# Defect formation energy and maximum shift of a host atom of tellurium vacancies, calculated values

Here are the defect formation energy and maximum shift of a host atom of 13 tellurium vacancies. None of these values is taken from experiment: each comes from my own PBEsol calculation in the unnamed code.

```
crystal,crystal structure,defect,defect formation energy (eV),max. shift of a host atom (Å)
La4InTe3,I4/mmm,"Te vacancy (site 1 of 2), cell of 31 atoms",4.29,0.1
Cr5Te8,C2/m,"Te vacancy (site 1 of 3), cell of 25 atoms",2.15,0.1
Pt2TeSe2S,Cm,"Te vacancy, cell of 35 atoms",1.90,0.1
Pb4TeSe3,Pm-3m,"Te vacancy, cell of 31 atoms",1.59,0.2
WTeSe,–,"Te vacancy, sheet, cell of 35 atoms",2.14,0.2
Sb4Te3Se3,C2/m,"Te vacancy (6-fold site), cell of 29 atoms",1.69,0.3
HfTeSe,–,"Te vacancy, sheet, cell of 47 atoms",2.21,0.4
LaTe3,–,"Te vacancy (4-fold site), sheet, cell of 31 atoms",0.80,0.4
MgZn6Te2Se5,R3m,"Te vacancy (next to 4 Zn), cell of 41 atoms",2.66,0.7
AuPd2Te6,P-31m,"Te vacancy, cell of 26 atoms",1.35,0.8
Zn2Hg3Te4Se,R3m,"Te vacancy (site 4 of 4), cell of 29 atoms",1.64,0.9
Zn2BeTeSe2,P3m1,"Te vacancy, cell of 23 atoms",3.72,1.4
MnTe,NiAs type,"Te vacancy, cell of 35 atoms",2.12,1.7
```

The defect formation energy is nearly the same for the Te vacancy in WTeSe and the Te vacancy in MnTe (2.14 eV and 2.12 eV), yet their maximum shifts of a host atom differ clearly: 0.2 Å and 1.7 Å. The defect formation energy and the maximum shift of a host atom do not appear to be related in any clear way here. Of the crystals in the table, 3 contain zinc. Their mean maximum shift of a host atom is 1.0 Å, against 0.4 Å for the remaining ones. I treat the defects as neutral and take the pure elements as the source and sink of exchanged atoms.